**Table of elastic constant C33 and elastic constant C11 for crystals of space group R3m**

These are my PET-OMat-S results from UPET for 12 crystals of space group R3m, listing the elastic constant C33 and elastic constant C11 of each.

| crystal | C33 (GPa) | C11 (GPa) |
|---|---|---|
| NbRuCN | 217.3 | 496.1 |
| HfWMoC2 | 400.6 | 405.4 |
| InB4PN4 | 251.8 | 403.4 |
| AlCoPt2 | 346.5 | 300.5 |
| Al2InB2N5 | 547.8 | 219.7 |
| ZrNbSiGe | 161.6 | 185.6 |
| Ti2AlCo | 215.7 | 168.2 |
| Si8PbC | 100.8 | 112.1 |
| CaSiGe | 109.8 | 111.3 |
| SiGeSn3 | 93.2 | 84.2 |
| Mg5Hg2TeS6 | 83.6 | 77.3 |
| GaInSb2 | 75.8 | 71.0 |

I see a tendency for a higher elastic constant C11 to come with a higher elastic constant C33, with a few entries that don't follow it. It doesn't hold for every pair. For NbRuCN I get an elastic constant C11 of 496.1 GPa and an elastic constant C33 of 217.3 GPa, for Al2InB2N5 an elastic constant C11 of 219.7 GPa and an elastic constant C33 of 547.8 GPa, so NbRuCN has the higher elastic constant C11 but its elastic constant C33 is lower. I get the highest elastic constant C33 for Al2InB2N5, 547.8 GPa, and the lowest elastic constant C33 for GaInSb2, 75.8 GPa. Averaged over the 3 crystals that contain aluminium, the elastic constant C33 is 370.0 GPa. For the rest it is 166.1 GPa.